## A table of point defects in crystals that contain arsenic with their change in volume per atom and distance to the site's neighbours

We list below the change in volume per atom and distance to the site's neighbours of 11 point defects in crystals that contain arsenic. None of these numbers is measured: all come from PET-OMat-S calculations run in UPET 0.3.1.

```json
[
  {"crystal": "SrPd2AsP", "crystal structure": "P4mm", "defect": "16.7% K", "change in volume (%)": 0.02, "mean distance to neighbours (Å)": 3.3556},
  {"crystal": "ZrPdAs", "crystal structure": "P-62m", "defect": "Ti-doped, cell of 27 atoms", "change in volume (%)": -0.91, "mean distance to neighbours (Å)": 2.9327},
  {"crystal": "Al3InBAs5", "crystal structure": "R3m", "defect": "Pb-doped, cell of 40 atoms", "change in volume (%)": 0.64, "mean distance to neighbours (Å)": 2.7175},
  {"crystal": "In7SbAs6", "crystal structure": "R3m", "defect": "4.76% Hg", "change in volume (%)": -0.12, "mean distance to neighbours (Å)": 2.6881},
  {"crystal": "Al3In2As5", "crystal structure": "Imm2", "defect": "Hg-doped, cell of 30 atoms", "change in volume (%)": -0.03, "mean distance to neighbours (Å)": 2.6511},
  {"crystal": "Al2Ga2AsP3", "crystal structure": "Amm2", "defect": "12.5% Cd", "change in volume (%)": 1.41, "mean distance to neighbours (Å)": 2.5493},
  {"crystal": "CdSnAs2", "crystal structure": "I-42d", "defect": "12.5% Al", "change in volume (%)": -0.88, "mean distance to neighbours (Å)": 2.5464},
  {"crystal": "Ga3SbAs2", "crystal structure": "Imm2", "defect": "10% S", "change in volume (%)": 0.09, "mean distance to neighbours (Å)": 2.5350},
  {"crystal": "InAs", "crystal structure": "zinc blende", "defect": "Zn-doped, cell of 32 atoms", "change in volume (%)": -1.72, "mean distance to neighbours (Å)": 2.5141},
  {"crystal": "Mg2HfSiAs4", "crystal structure": "I-4", "defect": "Ga-doped, cell of 32 atoms", "change in volume (%)": 0.86, "mean distance to neighbours (Å)": 2.4860},
  {"crystal": "Ga2AsN", "crystal structure": "P3m1", "defect": "P-doped, cell of 32 atoms", "change in volume (%)": -1.01, "mean distance to neighbours (Å)": 2.3079}
]
```

The distance to the site's neighbours is largest for SrPd2AsP with 16.7% K, at 3.3556 Å, and smallest for P-doped Ga2AsN, at 2.3079 Å. For these crystals, the distance to the site's neighbours does not rise or fall in any regular way with the change in volume per atom.